# Crystals of space group I4_1/a: calculated lattice thermal conductivity at 300 K and density

What follows is a table of 6 crystals of space group I4_1/a with their lattice thermal conductivity at 300 K and density. None of the values is measured. All were calculated at the PET-OMAD-S level using UPET.

| crystal | lattice thermal conductivity at 300 K (W/(m K)) | density (g/cm³) |
|---|---|---|
| LuVO4 | 1.8 | 7.09 |
| BaWO4 | 2.0 | 6.45 |
| CaWO4 | 2.1 | 6.22 |
| SrWO4 | 2.3 | 6.44 |
| ScVO4 | 4.9 | 4.31 |
| YVO4 | 6.6 | 4.86 |

If we compare the lattice thermal conductivity at 300 K with the density, the one generally rises as the other falls, though not in every case. The tendency does not always hold. For SrWO4 the lattice thermal conductivity at 300 K is 2.3 W/(m K), for CaWO4 it is 2.1 W/(m K). The density of SrWO4 is 6.44 g/cm³, which is higher than the 6.22 g/cm³ of CaWO4. Averaged over the 3 crystals that contain vanadium, the density comes to 5.42 g/cm³. For the remaining crystals the mean is 6.37 g/cm³.